**Electron affinity and band gap across films with (11-20) faces**

The values in this table are electron affinity and band gap for 11 films with (11-20) faces, calculated in GPAW 26.7.0 at the LDA level. The atomic positions and cell shapes were taken from a prior PBEsol relaxation.

| crystal | crystal structure | film | electron affinity (eV) | band gap (eV) |
|---|---|---|---|---|
| Ga2AsP(11-20) | R3m | 5.9 Å | 5.17 | 0.212 |
| Al2TeC(11-20) | R3m | 7.3 Å | 4.12 | 0.780 |
| Hg3Te2Se(11-20) | P3m1 | 9.1 Å | 4.67 | 0.563 |
| AlBN2(11-20) | – | 7 Å, Al at the surface | 3.21 | 1.874 |
| CdHgSeS(11-20) | R3m | 4.2 Å | 4.37 | 1.439 |
| GaInSbP(11-20) | P3m1 | 4.2 Å | 3.95 | 1.343 |
| GeSnTe2(11-20) | C2/m | 4.3 Å | 3.93 | 0.564 |
| AlGaPN(11-20) | P3m1 | 3.5 Å | 3.37 | 2.470 |
| GaN(11-20) | R-3m | 6.3 Å | 3.96 | 0.589 |
| Cd2PI(11-20) | R3m | 8.7 Å | 4.22 | 1.294 |
| Mg5Si5Bi2As8(11-20) | – | 10 Å, Bi at the surface | 4.40 | 0.240 |

If you compare band gaps and electron affinities, the crystals with the larger band gaps mostly have the smaller electron affinities. An example that does not fit is CdHgSeS(11-20) against GeSnTe2(11-20): 1.439 eV against 0.564 eV in band gap, but 4.37 eV against 3.93 eV in electron affinity, so the electron affinity of CdHgSeS(11-20) is larger. Looking at the band gap, the range runs from 0.212 eV for Ga2AsP(11-20) up to 2.470 eV for AlGaPN(11-20).